For this part of the report, 7 crystals of space group I-42d that contain carbon were calculated with MACE-MPA-0 in MACE, and their elastic constant C12, Debye temperature, Poisson's ratio and lattice parameter a are given in the table.

\begin{tabular}{lrrrr}
\hline
crystal & C12 (GPa) & elastic Debye temperature (K) & Poisson's ratio & a (Å) \\
\hline
Al2TeC & 57 & 391 & 0.284 & 5.488 \\
Al2CS & 82 & 617 & 0.289 & 5.007 \\
Si2SnC & 87 & 259 & 0.405 & 5.332 \\
B2TeC & 98 & 630 & 0.245 & 4.715 \\
Si2GeC & 103 & 429 & 0.348 & 5.020 \\
B2CS & 121 & 1017 & 0.246 & 4.219 \\
B2SeC & 132 & 795 & 0.244 & 4.399 \\
\hline
\end{tabular}

Al2TeC had the largest lattice parameter a of all the crystals, 5.488 Å, whereas the lattice parameter a of B2CS was the smallest, 4.219 Å. Crystals with a larger lattice parameter a tended to have a lower Debye temperature. The trend was broken by Al2TeC and Si2SnC: although the lattice parameter a of Al2TeC (5.488 Å) was larger than that of Si2SnC (5.332 Å), its Debye temperature (391 K) was higher than that of Si2SnC (259 K).